# Calculated ionisation energy, band gap and electron affinity, films with (010) faces that contain selenium

We calculate ionisation energy, band gap and electron affinity for 6 films with (010) faces that contain selenium with LDA, running VASP, and list the results below. The structures come from an earlier relaxation with r2SCAN, a different method from the one used here.

```
crystal           crystal structure    film  ionisation energy (eV)  band gap (eV)  electron affinity (eV)
Cd3SeS2(010)                   Imm2  12.6 Å                   5.987            1.1                    4.88
BeCd4Te3Se2(010)                 Cm   8.7 Å                   5.726            1.5                    4.26
Cd2TeSe(010)                 Pmn2_1   8.9 Å                   5.665            1.2                    4.48
ZnCd2Te2Se(010)                Imm2   6.6 Å                   5.383            1.0                    4.37
Ge2TeSe(010)                     Cm  10.1 Å                   5.138            0.8                    4.37
TlAgSe(010)                    Pnma  11.5 Å                   5.064            0.9                    4.14
```

For the ionisation energy, Cd3SeS2(010) leads the table with 5.987 eV, and TlAgSe(010) comes last with 5.064 eV. The band gap and the ionisation energy tend to rise together here: a larger band gap usually comes with a higher ionisation energy. Not every pair follows the pattern. For BeCd4Te3Se2(010) and Cd3SeS2(010), the band gaps are 1.5 eV and 1.1 eV, so BeCd4Te3Se2(010) has the larger band gap, yet the ionisation energies are 5.726 eV and 5.987 eV, and the ionisation energy of BeCd4Te3Se2(010) is the lower one.